This table collects the calculated mean nearest-neighbour distance, surface energy and net spin moment per atom of 11 films that contain aluminium. All values come from PBE calculations carried out in VASP 6.6.1.

| crystal | crystal structure | film | mean nearest-neighbour distance (Å) | surface energy (J/m²) | net moment per atom (μB) |
|---|---|---|---|---|---|
| AlCoNi(110) | half-Heusler | 5.8 Å | 2.3129 | 1.42 | 0.53 |
| VAlCoCu(110) | P4mm | 5.9 Å | 2.3997 | 1.80 | 0.00 |
| AlCo(010) | C2/m | 7.7 Å | 2.4397 | 2.03 | 0.37 |
| AlCo2Ni(100) | I4/mmm | 7.1 Å | 2.4400 | 2.19 | 0.79 |
| Al2CoPtRu2(110) | P4mm | 4.1 Å | 2.4421 | 1.88 | 0.25 |
| Al3CoNi2(010) | Cmmm | 6.1 Å | 2.4574 | 1.59 | 0.00 |
| AlCo2Cu2(001) | I4/mmm | 14.6 Å | 2.4590 | 1.52 | 0.28 |
| Al2CoRh(110) | P4/mmm | 8.3 Å | 2.4759 | 1.97 | 0.07 |
| Al2CoCuRu2(100) | Cmmm | 6.2 Å | 2.5078 | 2.15 | 0.34 |
| Al2CoPt(110) | P4/mmm | 6.4 Å | 2.5128 | 1.44 | 0.06 |
| MnAlInCu(110) | P4mm | 4.2 Å | 2.5847 | 0.97 | 0.86 |

There is no evident connection here between net spin moment per atom and mean nearest-neighbour distance.